### Fermi velocity and density of states near the Fermi level for a set of crystals with the half-Heusler structure

This table holds calculated values for 8 crystals with the half-Heusler structure. It gives their Fermi velocity and density of states near the Fermi level. PBE in PySCF was used. The structures come from an earlier relaxation with PBEsol. The calculations do not give the mean atomic mass. The formula does.

\begin{tabular}{lrrr}
\hline
crystal & mean Fermi velocity (×10⁵ m/s) & mean atomic mass (u) & DOS within 0.2 eV of the Fermi level (states/eV per atom) \\
\hline
AlCuAg & 11.6 & 66.13 & 0.377 \\
AlCuAu & 11.8 & 95.83 & 0.355 \\
NiPtSi & 6.6 & 93.95 & 0.613 \\
AlCuRh & 5.7 & 64.48 & 0.454 \\
CoNiSi & 2.0 & 48.57 & 1.468 \\
DyPtBi & 0.3 & 188.85 & 2.427 \\
NiPdSi & 6.8 & 64.40 & 0.595 \\
CdAgSb & 9.2 & 114.01 & 0.312 \\
\hline
\end{tabular}

The density of states near the Fermi level and the Fermi velocity tend to move in opposite directions. A higher density of states near the Fermi level mostly goes with a lower Fermi velocity. AlCuAg is an exception. Its density of states near the Fermi level is higher than that of CdAgSb (0.377 states/eV per atom against 0.312 states/eV per atom). But its Fermi velocity is higher: 11.6 ×10⁵ m/s against 9.2 ×10⁵ m/s. The largest value of the density of states near the Fermi level is 2.427 states/eV per atom, for DyPtBi. The smallest is 0.312 states/eV per atom, for CdAgSb.